**Bulk modulus and mean nearest-neighbour distance across a set of crystals that contain platinum**

We calculated the bulk modulus and mean nearest-neighbour distance of 6 crystals that contain platinum with AM05, running the calculations in SIESTA 5.4.2. The table gathers the results. One column needs no calculation at all: the mean atomic mass comes straight from the formula.

```
crystal      structure  bulk modulus (GPa)  mean nearest-neighbour distance (Å)  mean atomic mass (u)
Cd2AuPtPb2        F222               74.20                                 2.88                171.88
Ag3Pt       Cu3Au type              139.95                                 2.84                129.67
AuPt3       Cu3Au type              248.66                                 2.80                195.55
PtSb         NiAs type              134.75                                 2.75                158.42
LiGa2Pt        Heusler              110.55                                 2.64                 85.37
Cs2PtF6          Fm-3m               15.16                                 2.23                 63.88
```

Of all the crystals listed, Cd2AuPtPb2 has the largest mean nearest-neighbour distance and Cs2PtF6 the smallest mean nearest-neighbour distance, with 2.88 Å and 2.23 Å. Sort the rows by mean nearest-neighbour distance and the mean atomic mass mostly climbs along with it, so a larger mean nearest-neighbour distance usually means a higher mean atomic mass. Cd2AuPtPb2 and AuPt3 run against this tendency. Cd2AuPtPb2 has the larger mean nearest-neighbour distance of the two (2.88 Å and 2.80 Å), while its mean atomic mass is lower (171.88 u and 195.55 u).